The table lists the exciton binding energy, energy of the first bright exciton and refractive index at 589 nm with excitons of 6 crystals of two elements, all calculated with G0W0+BSE in VASP. All crystals entered the calculations in structures previously relaxed with HSE06.

```
crystal,binding energy of the lowest direct exciton (eV),first bright exciton (eV),"refractive index at 589 nm, with excitons"
TiO2 (Pnma),0.54,3.7,2.492
Ta2O5 (C2/c),0.49,4.4,2.405
Ta2O5 (C2/m),0.76,5.0,1.951
TiO2 (P6_3/mmc),1.07,5.3,1.788
GeO2 (I-42d),1.21,6.0,1.651
Y2O3 (P-3m1),0.68,6.3,2.012
```

In most pairs of crystals, the one with the higher energy of the first bright exciton has the lower refractive index at 589 nm with excitons. Compare Y2O3 and TiO2 (P6_3/mmc): the energy of the first bright exciton is 6.3 eV for Y2O3 and 5.3 eV for TiO2 (P6_3/mmc), while the refractive index at 589 nm with excitons is 2.012 and 1.788. Against the tendency, the refractive index at 589 nm with excitons of Y2O3 is higher. The energy of the first bright exciton spans from 3.7 eV for TiO2 (Pnma) to 6.3 eV for Y2O3.